## Calculated minimum direct gap and electron affinity for films that contain nitrogen

Listed below are the minimum direct gap and electron affinity of 13 films that contain nitrogen, as calculated with HSE06 in the unnamed plane-wave code.

```
crystal         crystal structure    film  minimum direct gap (eV)  electron affinity (eV)
ZnCN2(110)                  I-42d   9.3 Å                     4.92                   2.351
HC2N3(110)                 Cmc2_1   3.9 Å                     4.16                   3.186
TaZn2N3(100)               Cmc2_1   9.7 Å                     3.76                   2.752
ZrZnN2(11-20)                P3m1   8.2 Å                     3.21                   1.646
Hf2CN4(11-20)               P-3m1   7.0 Å                     3.16                   2.561
GeN2(001)                    Pa-3   4.7 Å                     3.06                   3.305
CdSiN2(010)                Pna2_1   6.7 Å                     2.96                   3.615
Mg2SbN3(100)               Cmc2_1  10.3 Å                     2.74                   2.845
CdGeN2(010)                Pna2_1  10.3 Å                     2.29                   4.194
Sr2NF(001)                  Fd-3m  10.6 Å                     1.64                   1.266
Ba3ZnN2O(110)              P4/mmm  11.5 Å                     1.34                   1.404
MgZn2N2(10-11)              P-3m1  12.8 Å                     1.29                   2.965
Mg3N2(11-20)                 R-3c   8.1 Å                     1.26                   2.016
```

If you sort the crystals by electron affinity, the minimum direct gap does not rise or fall in any clear pattern.